The table below lists the transverse speed of sound and volume per atom of 13 crystals of space group Immm, calculated with PBE in VASP 6.6.1.

<table>
<tr><th>crystal</th><th>transverse speed of sound (km/s)</th><th>volume per atom (Å³)</th></tr>
<tr><td>MgPb2SeS2</td><td>1.820</td><td>25.0</td></tr>
<tr><td>Pb5SeS4</td><td>1.979</td><td>27.7</td></tr>
<tr><td>Al2CuAg2</td><td>2.355</td><td>15.9</td></tr>
<tr><td>Pt2Os</td><td>2.467</td><td>15.1</td></tr>
<tr><td>Lu2InN3</td><td>3.228</td><td>13.3</td></tr>
<tr><td>Ga2InN3</td><td>3.813</td><td>10.9</td></tr>
<tr><td>Mg6SiGe2</td><td>4.034</td><td>21.8</td></tr>
<tr><td>Zr2HfN3</td><td>4.040</td><td>12.0</td></tr>
<tr><td>Sc3In2N5</td><td>4.345</td><td>12.1</td></tr>
<tr><td>Sc2InN3</td><td>4.556</td><td>12.0</td></tr>
<tr><td>YSc2N3</td><td>5.303</td><td>12.6</td></tr>
<tr><td>HfTiB4</td><td>5.546</td><td>9.3</td></tr>
<tr><td>MgScB4</td><td>7.069</td><td>9.9</td></tr>
</table>

At the top of the range for transverse speed of sound was MgScB4 with 7.069 km/s. At the bottom was MgPb2SeS2 with 1.820 km/s. As a tendency, a larger volume per atom went with a lower transverse speed of sound in this table. Comparing YSc2N3 with Ga2InN3 gave an exception. YSc2N3 had a larger volume per atom, 12.6 Å³ against 10.9 Å³, and still a transverse speed of sound that was higher, 5.303 km/s against 3.813 km/s.